For 6 crystals of space group P-3m1 that contain oxygen, the table gives the effective hole mass and band gap. These are calculated values, obtained with PBEsol in FLEUR. The atomic positions and cell shapes come from an earlier relaxation with r2SCAN. Note the difference in origin: the mean atomic mass follows from the formula, while the other values were calculated.

| crystal | mean atomic mass (u) | hole mass (mₑ) | band gap (eV) |
|---|---|---|---|
| Y2O3 | 45.16 | 0.87 | 4.1 |
| Ca2MgO3 | 25.41 | 0.88 | 3.9 |
| LaScAl2O6 | 33.38 | 1.61 | 3.5 |
| SrCaO2 | 39.92 | 1.08 | 3.2 |
| Ca2ZnO3 | 32.26 | 0.88 | 3.0 |
| GaAg2BiO4 | 69.80 | 1.66 | 0.5 |

Crystals with a larger band gap mostly have a smaller effective hole mass. LaScAl2O6 and Ca2ZnO3 go against this. Although LaScAl2O6 has the larger band gap of the two (3.5 eV and 3.0 eV), its effective hole mass of 1.61 mₑ is larger than the 0.88 mₑ of Ca2ZnO3. With PBEsol, calculated band gaps usually come out smaller than the measured values.